### Computed mean nearest-neighbour distance and net spin moment per atom of single layers that contain chlorine

All values in this table were calculated with PBEsol, using VASP. It covers the mean nearest-neighbour distance and net spin moment per atom of 11 single layers that contain chlorine.

| crystal | mean nearest-neighbour distance (Å) | net moment per atom (μB) |
|---|---|---|
| TiVCr2Cl4O4 | 2.0909 | 0.75 |
| Cr3InCl4O4 | 2.1079 | 0.75 |
| CrRuCl6 | 2.3270 | 0.50 |
| CrPCl | 2.3328 | 0.67 |
| MnNiCl4 | 2.3972 | 1.17 |
| Fe2AsCl | 2.4038 | 1.19 |
| Fe2SbCl | 2.4534 | 1.21 |
| FeBrCl | 2.4803 | 1.33 |
| Fe2BiCl | 2.4846 | 1.28 |
| MnCdBr2Cl2 | 2.6025 | 0.83 |
| MnICl | 2.6493 | 1.67 |

Crystals with a larger net spin moment per atom generally had a larger mean nearest-neighbour distance as well. Fe2SbCl and MnCdBr2Cl2 went against this trend. Fe2SbCl had the larger net spin moment per atom of the two (1.21 μB against 0.83 μB), yet its mean nearest-neighbour distance was smaller: 2.4534 Å against 2.6025 Å. Comparing TiVCr2Cl4O4 with CrRuCl6 gave one more exception. For TiVCr2Cl4O4, the net spin moment per atom was larger (0.75 μB as opposed to 0.50 μB), whereas the mean nearest-neighbour distance was smaller (2.0909 Å as opposed to 2.3270 Å). A mean net spin moment per atom of 0.67 μB was found for the 4 crystals that contain chromium, compared with 1.24 μB for the remainder. The net spin moment per atom ranged from 0.50 μB for CrRuCl6 to 1.67 μB for MnICl.